On the maximum atomic spin moment and gap between filled and empty levels of point defects in crystals that contain antimony

For 6 point defects in crystals that contain antimony, the table gives the maximum atomic spin moment and gap between filled and empty levels. The values come from calculations with PBE+D3(BJ), carried out in CP2K. The crystal structures had been relaxed beforehand with a different method, PBE.

```
crystal   crystal structure                                                       defect  max. spin moment of an atom (μB)  gap between filled and empty levels (eV)
GaAlSb2                 R3m  Ga-on-Sb antisite (next to 3 Al and 1 Ga), cell of 28 atoms                              0.00                                       0.0
AlInSbAs                R3m                          Al-on-Sb antisite, cell of 28 atoms                              0.00                                       0.0
Li3SbTe4              P-43m                                 Li vacancy, cell of 31 atoms                              0.19                                       0.0
Al4InSb5                R3m                   Al vacancy (site 1 of 4), cell of 29 atoms                              0.24                                       0.0
CsSbS2               P2_1/c                                                     12.5% Cl                              0.76                                       0.6
B3SbP2                 P3m1                    P vacancy (site 1 of 2), cell of 23 atoms                              0.84                                       0.4
```

As a rule, a larger gap between filled and empty levels goes with a larger maximum atomic spin moment, though the rule need not hold for every pair. The tendency does not hold for CsSbS2 with 12.5% Cl and the P vacancy in B3SbP2. Although the gap between filled and empty levels is larger for CsSbS2 with 12.5% Cl, at 0.6 eV compared with 0.4 eV, its maximum atomic spin moment of 0.76 μB is smaller than the 0.84 μB of the P vacancy in B3SbP2.